# Crystals of the Cu3Au type compared by minimum optical phonon frequency, Grüneisen parameter, entropy at 298 K and lattice parameter a

The table lists minimum optical phonon frequency, Grüneisen parameter, entropy at 298 K and lattice parameter a for 14 crystals of the Cu3Au type. All values were calculated with PET-OMAD-S in UPET 0.3.1.

| crystal | min. optical phonon at Γ (cm⁻¹) | Grüneisen parameter at 300 K | entropy at 298 K (J/(K·mol of atoms)) | a (Å) |
|---|---|---|---|---|
| Ni3Ge | 173 | 2.14 | 28.92 | 3.52 |
| Cu3Pd | 147 | 2.14 | 33.32 | 3.65 |
| Sc3In | 145 | 2.08 | 35.17 | 4.46 |
| TiZn3 | 137 | 1.86 | 33.99 | 3.85 |
| HfRh3 | 135 | 2.13 | 34.12 | 3.89 |
| TaRu3 | 133 | 2.30 | 33.34 | 3.85 |
| ScPt3 | 127 | 2.65 | 35.91 | 3.95 |
| AgPt3 | 123 | 2.30 | 38.80 | 3.94 |
| Cu3Au | 116 | 2.53 | 36.34 | 3.71 |
| AuPt3 | 115 | 2.38 | 41.33 | 3.95 |
| LuPt3 | 115 | 2.31 | 42.71 | 4.03 |
| YIn3 | 94 | 2.19 | 44.44 | 4.56 |
| LiAu3 | 91 | 2.23 | 38.61 | 3.98 |
| LaIn3 | 72 | 2.20 | 47.99 | 4.70 |

Crystals with a higher entropy at 298 K tend to have a lower minimum optical phonon frequency. Compare Sc3In with TaRu3. The entropy at 298 K is 35.17 J/(K·mol of atoms) for Sc3In and 33.34 J/(K·mol of atoms) for TaRu3. The minimum optical phonon frequency is 145 cm⁻¹ and 133 cm⁻¹. So Sc3In has the higher entropy at 298 K and yet the higher minimum optical phonon frequency. The minimum optical phonon frequency of Ni3Ge is the highest here, at 173 cm⁻¹. That of LaIn3 is the lowest, at 72 cm⁻¹. The 3 crystals that contain indium have a mean minimum optical phonon frequency of 104 cm⁻¹. The others average 128 cm⁻¹.